Computed Debye temperature, elastic constant C11 and Poisson's ratio of crystals that contain niobium

Gathered in the table are 16 crystals that contain niobium, together with their Debye temperature, elastic constant C11 and Poisson's ratio as calculated with MACE 0.3.16 using MACE-MPA-0.

```
crystal                    elastic Debye temperature (K)  C11 (GPa)  Poisson's ratio
NbSiC2 (P3m1)                                     448.20     237.47           0.3471
BaCaNb2O6 (P4/mmm)                                471.17     321.20           0.3341
NbO2 (I4_1/a)                                     505.26     319.83           0.3533
HfNb4C5 (R-3m)                                    667.18     544.84           0.2610
TiNbGe (P-62m)                                    476.91     296.32           0.2768
Ta2NbSiC2 (I4mm)                                  404.64     366.90           0.3201
K2NbBiO6 (R3)                                     312.46     135.86           0.2980
Ti2NbRu3 (P4/mmm)                                 381.57     365.89           0.3519
ZrNbCrN3 (P3m1)                                   572.48     400.79           0.3219
NbCu5 (R-3c)                                      303.23     232.72           0.3805
LuNbSi2O8 (I-4m2)                                 591.87     356.20           0.3057
SrNbO3 (cubic perovskite)                         513.60     337.71           0.3085
Zr2NbSiC4 (P3m1)                                  355.79     202.81           0.3985
NbAlNiRu (P4mm)                                   371.58     290.34           0.3620
Ta2NbRu3 (P4/mmm)                                 278.12     295.01           0.3732
ZrNbPb2O6 (Fm-3m)                                 325.02     264.79           0.3709
```

The data suggest that the Debye temperature is generally lower in crystals whose Poisson's ratio is higher. One pair that goes against it is NbO2 and K2NbBiO6. Although NbO2 has the higher Poisson's ratio, 0.3533 compared with 0.2980, its Debye temperature of 505.26 K is higher than the 312.46 K of K2NbBiO6. A mean Poisson's ratio of 0.3638 is found for the 3 crystals that contain zirconium, whereas the others reach an average of 0.3286.